Below are the electronic permittivity and formation energy of 10 crystals of space group Cmcm. We calculated them with r2SCAN, using the unnamed code. One column is different: the mean atomic mass is taken from the formula, not from the calculations.

```
crystal  electronic relative permittivity  formation energy (eV/atom)  mean atomic mass (u)
TlPbI3                               5.88                     -0.9126                158.46
AgCl                                 4.86                     -0.6136                 71.66
Ba2SrO3                              4.04                     -2.7767                 68.38
BaSr2O3                              3.85                     -2.8227                 60.09
BaTe2O6                              4.16                     -1.6806                 54.28
BaMgSO                               4.10                     -2.4944                 52.42
SrO2                                 2.66                     -2.0393                 39.87
MgSnO3                               3.80                     -2.1647                 38.20
MgGeO3                               3.65                     -2.2106                 28.99
MgSiO3                               3.18                     -2.8228                 20.08
```

Crystals with a higher electronic permittivity tend to have a higher mean atomic mass as well. The rule is not strict. BaTe2O6 and Ba2SrO3 break the pattern. With 4.16 against 4.04, BaTe2O6 has the higher electronic permittivity. Its mean atomic mass of 54.28 u is lower than the 68.38 u of Ba2SrO3. Look at this series, where one element moves down a group: MgSiO3 3.18, MgGeO3 3.65, MgSnO3 3.80. The electronic permittivity rises at every step. The highest electronic permittivity belongs to TlPbI3, with 5.88. The lowest electronic permittivity belongs to SrO2, with 2.66.